## Calculated formation energy and density of crystals of space group P-6

The formation energy and density given here for 9 crystals of space group P-6 are calculated values (MACE-MPA-0, MACE 0.3.16). The mean atomic mass in the table is determined by the composition alone and is not an output of the calculations.

| crystal | mean atomic mass (u) | formation energy (eV/atom) | density (g/cm³) |
|---|---|---|---|
| Si3Ge3N8 | 29.6 | -0.637 | 4.25 |
| Y6FeCu3 | 78.0 | -0.058 | 5.45 |
| ZrTi5O6 | 35.5 | -2.504 | 5.46 |
| Ni6AsP2 | 54.3 | -0.421 | 7.81 |
| Ni4SiGe | 55.9 | -0.428 | 8.08 |
| Pd4SiGe | 87.7 | -0.620 | 9.72 |
| Ta3Ru3SiGe2 | 113.3 | -0.455 | 12.19 |
| Pt6SiGeSn | 154.4 | -0.418 | 15.87 |
| Pt4SiGe | 146.8 | -0.487 | 15.95 |

Among the listed crystals, the density is highest for Pt4SiGe (15.95 g/cm³) and lowest for Si3Ge3N8 (4.25 g/cm³). A higher density is mostly accompanied by a higher mean atomic mass in this table. Although the density of Ni6AsP2 (7.81 g/cm³) is higher than that of Y6FeCu3 (5.45 g/cm³), the mean atomic mass of Ni6AsP2 (54.3 u) is lower than that of Y6FeCu3 (78.0 u). Although the atoms of Y6FeCu3 are heavier on average than those of Ni6AsP2, its density is lower. This follows from its larger volume per atom, 23.762 Å³ against 11.553 Å³. The 6 crystals that contain germanium have a mean density of 11.01 g/cm³, compared with 6.24 g/cm³ for the others.